## Maximum gap near the Fermi level, change in volume per atom and maximum atomic spin moment for a set of point defects in crystals that contain oxygen

For 13 point defects in crystals that contain oxygen, the table gives the maximum gap near the Fermi level, change in volume per atom and maximum atomic spin moment as obtained from r2SCAN calculations carried out with the unnamed code.

\begin{tabular}{lrrrrr}
\hline
crystal & crystal structure & defect & max. gap near the Fermi level (eV) & change in volume (\%) & max. spin moment of an atom (μB) \\
\hline
SrSnO3 & Imma & 4.17\% P & 0.8 & 3.82 & 0.46 \\
Y2O3 & Ia-3 & Ba-doped, cell of 40 atoms & 4.5 & 2.57 & 0.09 \\
GaCuW2O8 & P2 & 6.25\% N & 0.9 & 0.13 & 0.46 \\
LaAsO4 & I4\_1/a & Sn-doped, cell of 24 atoms & 4.4 & 3.22 & 0.15 \\
SrHfO3 & I4/mcm & K-doped, cell of 30 atoms & 4.7 & 0.84 & 0.08 \\
CaTa4O11 & P6\_322 & Hf-doped, cell of 32 atoms & 3.3 & 1.91 & 0.41 \\
Mg2SiO4 & P-3m1 & 25\% In & 4.3 & 4.03 & 0.26 \\
Zr3TiO8 & P-43m & 12.5\% N & 2.9 & 1.25 & 0.52 \\
BiVO4 & I4\_1/amd & 12.5\% W & 2.5 & 1.73 & 0.72 \\
Ni2SiO4 & spinel & 12.5\% C & 0.3 & 0.73 & 1.69 \\
Ba2LaRuO6 & P-1 & Ir-doped, cell of 40 atoms & 0.2 & 0.16 & 1.81 \\
CaTiGeO5 & C2/c & P-doped, cell of 32 atoms & 1.2 & 4.08 & 0.38 \\
Na2Cu2TeO6 & C2/m & N-doped, cell of 44 atoms & 0.7 & 0.37 & 0.65 \\
\hline
\end{tabular}

The largest maximum gap near the Fermi level in the table belongs to K-doped SrHfO3 (4.7 eV), the smallest to Ir-doped Ba2LaRuO6 (0.2 eV). Crystals with a larger maximum gap near the Fermi level tend to have a smaller maximum atomic spin moment, although the trend is not without exceptions. BiVO4 with 12.5% W and SrSnO3 with 4.17% P go against this trend. BiVO4 with 12.5% W has the larger maximum gap near the Fermi level of the two (2.5 eV against 0.8 eV), yet its maximum atomic spin moment, 0.72 μB, is larger than that of SrSnO3 with 4.17% P, 0.46 μB.